Values of volume per atom and density for 10 crystals of space group P6_222 are given below. They were calculated with VASP at the PBE level.

| crystal | volume per atom (Å³) | density (g/cm³) |
|---|---|---|
| MoSn2 | 19.9 | 9.28 |
| TaSi2 | 14.7 | 8.95 |
| LaZn2B | 19.0 | 6.12 |
| VSi2 | 12.8 | 4.64 |
| LaAl2B | 18.8 | 4.50 |
| LaAl2P | 22.1 | 4.21 |
| SnO2 | 23.3 | 3.58 |
| SnSe2 | 43.2 | 3.54 |
| SnS2 | 37.2 | 2.72 |
| GeS2 | 30.3 | 2.50 |

MoSn2 has the highest density in the table, at 9.28 g/cm³. GeS2 has the lowest, at 2.50 g/cm³. Crystals with a larger volume per atom mostly have a lower density. MoSn2 and VSi2 go against this tendency. MoSn2 has the larger volume per atom of the two (19.9 Å³ against 12.8 Å³). Yet its density is higher: 9.28 g/cm³ against 4.64 g/cm³. The mean atomic mass of MoSn2 is 111.12 u, against 35.70 u for VSi2. This explains why MoSn2 is denser despite its larger volume per atom. Density is mean atomic mass over volume per atom. The same happens for SnSe2 and GeS2. Of the two, SnSe2 has the larger volume per atom (43.2 Å³ vs. 30.3 Å³). Its density is still higher (3.54 g/cm³ vs. 2.50 g/cm³). SnSe2 is denser than GeS2 even though its volume per atom is larger. This is because its atoms are heavier on average, at 92.22 u against 45.58 u.